The table below lists basal-plane lattice thermal conductivity at 300 K and density for 7 crystals of space group I-4m2 that contain selenium, calculated with PET-OMat-S in UPET.

| crystal | basal-plane lattice thermal conductivity at 300 K (W/(m K)) | density (g/cm³) |
|---|---|---|
| MgZn2Se2S | 13 | 4.1 |
| MgZn2Se3 | 13 | 4.4 |
| Zn2CdSeS2 | 13 | 4.6 |
| MgZn2SeS2 | 12 | 3.7 |
| MgCd2Se3 | 7 | 4.7 |
| BeCd2Te2Se | 7 | 5.4 |
| ZnCd2Te2Se | 6 | 5.4 |

In most cases, the crystal with the higher basal-plane lattice thermal conductivity at 300 K has the lower density. The tendency breaks for MgZn2Se3 and MgZn2SeS2. Although the basal-plane lattice thermal conductivity at 300 K of MgZn2Se3 (13 W/(m K)) is higher than that of MgZn2SeS2 (12 W/(m K)), the density of MgZn2Se3 (4.4 g/cm³) is higher than that of MgZn2SeS2 (3.7 g/cm³). The 4 crystals that contain cadmium have a mean density of 5.0 g/cm³, the rest a mean of 4.1 g/cm³.